This data set lists the volume per atom and band gap of 8 crystals that contain aluminium, all calculated with r2SCAN+D4 in the unnamed code.

| crystal | volume per atom (Å³) | band gap (eV) |
|---|---|---|
| AlInCu2O5 (P6_3/mmc) | 11.1 | 0.000 |
| GaAlAs2 (R3m) | 22.6 | 1.406 |
| Al2In3P5 (I-4m2) | 23.3 | 1.661 |
| AlIn3As2P2 (R3m) | 25.4 | 0.976 |
| AlBiO3 (R-3) | 14.2 | 3.429 |
| Al2TeSe (P-6m2) | 28.3 | 1.276 |
| AlN (P6_3/mmc) | 9.6 | 4.098 |
| AlInCd2O5 (P6_3/mmc) | 13.0 | 0.772 |

The band gap is largest for AlN, with 4.098 eV, and smallest for AlInCu2O5, with 0.000 eV. There is no evident connection between the band gap and the volume per atom of the crystals listed here. The 4 crystals that contain indium have a mean band gap of 0.852 eV, compared with 2.552 eV for the rest.